A table of volumes per atom for crystals that contain tungsten

For 6 crystals that contain tungsten, we calculated the volumes per atom using PBE as implemented in VASP 6.6.1, and the results are collected here. The mean atomic mass is not a calculated result but follows directly from the formula.

```
crystal           mean atomic mass (u)  volume per atom (Å³)
WC (NiAs type)                      98                 10.63
WF (zinc blende)                   101                 14.35
WGe (WC type)                      128                 16.09
TiW3Te (Pm-3m)                     145                 22.75
RuRe4W (P6/mmm)                    172                 15.26
WBi (NiAs type)                    196                 23.89
```

Among these crystals, WBi has the largest volume per atom (23.89 Å³) and WC the smallest (10.63 Å³). Crystals with a larger volume per atom tend to have a higher mean atomic mass as well. For WGe and RuRe4W the pattern is reversed: WGe leads in volume per atom (16.09 Å³ against 15.26 Å³), yet its mean atomic mass is lower (128 u against 172 u).